The effective electron mass and minimum direct gap of crystals that contain antimony

We calculated the effective electron mass and minimum direct gap of 21 crystals that contain antimony. The method was PBE, and the program was SIESTA. The results fill the table below. The atom positions and cell shapes come from an earlier relaxation with PBEsol.

| crystal | electron mass (mₑ) | minimum direct gap (eV) |
|---|---|---|
| GaAlSb2 (R3m) | 0.04 | 0.4 |
| InAlSb2 (F-43m) | 0.05 | 0.7 |
| AlGa2SbAs2 (Pmn2_1) | 0.05 | 0.7 |
| Al2InSb2As (Imm2) | 0.07 | 0.9 |
| Ga6SbAsP4 (Cm) | 0.10 | 0.9 |
| Al2SbAs (Cm) | 0.12 | 0.7 |
| GaAlSb2 (Cm) | 0.13 | 0.8 |
| Al6Sb5As (Pm) | 0.15 | 0.8 |
| BaCdSbF (P4/nmm) | 0.18 | 0.4 |
| ZnCdSb2O7 (Imma) | 0.18 | 0.7 |
| Ca4BiSbO (I4mm) | 0.19 | 1.2 |
| LaAl2SbO6 (R32) | 0.29 | 1.9 |
| Al4SbAs3 (R3m) | 0.33 | 0.9 |
| CsKAgSbCl6 (P4/nmm) | 0.35 | 2.1 |
| LaSc2SbO6 (R32) | 0.46 | 1.1 |
| GaCdSbS4 (I-4) | 0.50 | 1.4 |
| InCdSbS4 (I-4) | 0.60 | 1.5 |
| ScCdSbS4 (I-4) | 0.60 | 1.4 |
| In3SbO6 (R3) | 1.19 | 1.7 |
| YSb5O12 (R-3m) | 1.24 | 3.2 |
| FeSbO3 (R3c) | 5.39 | 1.1 |

As a rule, the effective electron mass goes up with the minimum direct gap. It is a tendency, not a law. Not every crystal fits. CsKAgSbCl6 has a larger minimum direct gap than FeSbO3, 2.1 eV against 1.1 eV. Yet its effective electron mass is smaller, 0.35 mₑ against 5.39 mₑ. At the top for effective electron mass stands FeSbO3, with 5.39 mₑ. At the bottom stands GaAlSb2 (R3m), with 0.04 mₑ.